## Results for transverse speed of sound, Young's modulus and longitudinal speed of sound of crystals of four elements

The table lists the transverse speed of sound, Young's modulus and longitudinal speed of sound of 10 crystals of four elements, as calculated with MACE-MPA-0 in MACE.

| crystal | transverse speed of sound (km/s) | Young's modulus (GPa) | longitudinal speed of sound (km/s) |
|---|---|---|---|
| ZnCdSn2Sb4 (Aem2) | 1.437 | 30.96 | 3.1 |
| ZnCdHg2S4 (P-42m) | 1.749 | 48.45 | 3.6 |
| Al3In2SbAs4 (Cm) | 2.346 | 65.96 | 4.5 |
| Al3Ga2Sb4As (Imm2) | 2.393 | 67.72 | 4.4 |
| AlBSbP (I2_12_12_1) | 2.719 | 80.08 | 5.4 |
| Sr2CuTeO6 (Fm-3m) | 2.771 | 120.26 | 5.5 |
| ScAlCu2O4 (P-6m2) | 3.273 | 133.59 | 6.6 |
| YAl3P2N2 (Cm) | 3.338 | 94.77 | 6.6 |
| TaNb2AsP2 (Cm) | 3.622 | 286.86 | 6.4 |
| HfSi2GeO8 (Pmm2) | 4.591 | 334.92 | 8.1 |

The lowest Young's modulus was calculated for ZnCdSn2Sb4 and the highest for HfSi2GeO8, with values of 30.96 GPa and 334.92 GPa respectively. Where the transverse speed of sound is higher, the Young's modulus is mostly higher too. Against the trend, a higher transverse speed of sound is found for YAl3P2N2 than for Sr2CuTeO6 (3.338 km/s and 2.771 km/s), whereas the Young's modulus of YAl3P2N2 is lower: 94.77 GPa, compared with 120.26 GPa. Among the crystals, 4 contain antimony. Their mean Young's modulus is 61.18 GPa, against 169.81 GPa for the remainder.